SevenNet-0 calculations in SevenNet supplied the volume per atom and shear modulus of the 13 crystals that contain thorium in the following table.

```
crystal	structure	volume per atom (Å³)	shear modulus (GPa)
ThPb3	Cu3Au type	29.89	10.5
Th8Cd3Cu	P422	29.12	11.7
ThSn3	Cu3Au type	26.96	10.5
Th8CdCu3	P422	26.69	14.7
ThNaCuS3	Cmcm	22.94	13.5
ThPt3	Cu3Au type	19.07	37.6
Th4Se3SO4	I4mm	19.04	45.4
ThRh3	Cu3Au type	17.74	39.5
ThK2F6	P-62m	16.54	17.4
ThZr2O6	C2/m	15.07	51.0
ThZr2O6	P-31m	14.62	57.9
ThHf2O6	P-31m	14.24	63.2
ThVB4	Cmmm	10.94	81.6
```

Sorting the table by shear modulus shows the volume per atom decreasing for the most part. The tendency fails for Th4Se3SO4 relative to ThK2F6: the shear modulus is higher for Th4Se3SO4 (45.4 GPa, as against 17.4 GPa), whereas the volume per atom is larger (19.04 Å³, as against 16.54 Å³). The 3 crystals that contain copper have a mean shear modulus of 13.3 GPa, the remainder one of 41.5 GPa.